Below are density, minimum optical phonon frequency, Poisson's ratio and elastic constant C11 of 12 crystals of space group P-4m2 that contain antimony. All values come from PBEsol calculations run in VASP.

| crystal | density (g/cm³) | min. optical phonon at Γ (cm⁻¹) | Poisson's ratio | C11 (GPa) |
|---|---|---|---|---|
| Al4Sb3As | 4.12 | 55 | 0.27 | 105 |
| AlInSbP | 4.52 | 46 | 0.29 | 107 |
| InAlSb2 | 5.03 | 47 | 0.28 | 86 |
| In6SbAs2P3 | 5.25 | 35 | 0.30 | 99 |
| In4SbAsP2 | 5.27 | 38 | 0.30 | 95 |
| AlIn3Sb4 | 5.37 | 38 | 0.29 | 78 |
| In4Sb3As | 5.66 | 36 | 0.30 | 79 |
| In3AgSb2Te2 | 5.83 | 29 | 0.33 | 70 |
| In4Sb3N | 6.07 | 24 | 0.36 | 72 |
| GaTlSb2 | 6.63 | 29 | 0.30 | 72 |
| Zr2AlSb3 | 7.21 | 87 | 0.22 | 177 |
| ZrTiCo2Sb2 | 7.98 | 108 | 0.27 | 260 |

As a rule, though not without exceptions, a crystal with a higher minimum optical phonon frequency also has a higher elastic constant C11. The comparison between AlIn3Sb4 and In6SbAs2P3 breaks the pattern. The minimum optical phonon frequency is 38 cm⁻¹ for AlIn3Sb4 and 35 cm⁻¹ for In6SbAs2P3, but the elastic constant C11 of AlIn3Sb4, 78 GPa, is lower than the 99 GPa found for In6SbAs2P3.

The elastic constant C11 spans 70 GPa (In3AgSb2Te2) to 260 GPa (ZrTiCo2Sb2). The mean elastic constant C11 is 86 GPa among the 8 crystals that contain indium and 154 GPa among the rest.